The table below has 8 crystals of space group R-3m in it. The columns are volume per atom, formation energy and minimum direct gap. None of it is measured. It all comes from LAK runs in VASP.

| crystal | volume per atom (Å³) | formation energy (eV/atom) | minimum direct gap (eV) |
|---|---|---|---|
| B4C | 7.458 | -0.0807 | 2.0 |
| NaCoO2 | 9.543 | -1.7349 | 2.2 |
| CoAgO2 | 10.902 | -1.0512 | 1.2 |
| In3BN4 | 11.161 | 0.6091 | 0.9 |
| LiInO2 | 11.172 | -2.0296 | 3.3 |
| TaCuN2 | 12.804 | -0.7777 | 1.2 |
| BaCdC2O6 | 13.969 | -2.0389 | 3.5 |
| LiInSe2 | 22.642 | -0.9482 | 1.8 |

For the formation energy, the two ends are In3BN4 at 0.6091 eV/atom and BaCdC2O6 at -2.0389 eV/atom. Put the formation energy next to the minimum direct gap. Mostly, when one goes up, the other goes down. But look at B4C and CoAgO2. B4C has the higher formation energy, -0.0807 eV/atom against -1.0512 eV/atom. Yet its minimum direct gap is larger: 2.0 eV against 1.2 eV. Average the formation energy over the 4 crystals that contain oxygen. You get -1.7136 eV/atom. Over the rest, -0.2994 eV/atom.